# Formation energy and band gap across crystals that contain chlorine

The table below lists the formation energy and band gap of 8 crystals that contain chlorine, calculated with PBE in VASP. As a rule, band gaps from PBE come out smaller than measured values.

| crystal | formation energy (eV/atom) | band gap (eV) |
|---|---|---|
| BaSrCl2F2 (R-3m) | −3.0257 | 3.880 |
| LaYCl6 (P-3) | −2.3525 | 3.764 |
| Na5I2Cl3 (C2/m) | −1.6156 | 3.454 |
| Cs2InTlCl6 (Fm-3m) | −1.5256 | 2.512 |
| AgCl (zinc blende) | −0.4697 | 1.289 |
| Cu6TeSCl2 (C2) | −0.1421 | 0.679 |
| Pb2SbCl (P4/mmm) | −0.3217 | 0.000 |
| LuTaP2Cl2 (R-3m) | −0.5195 | 0.000 |

The formation energy ranges from −3.0257 eV/atom for BaSrCl2F2 up to −0.1421 eV/atom for Cu6TeSCl2. On the whole, crystals with a higher formation energy tend to have a smaller band gap, although the trend is not without exceptions. The tendency does not hold for Cu6TeSCl2 and LuTaP2Cl2. With a higher formation energy (−0.1421 eV/atom against −0.5195 eV/atom), Cu6TeSCl2 still has a larger band gap (0.679 eV against 0.000 eV).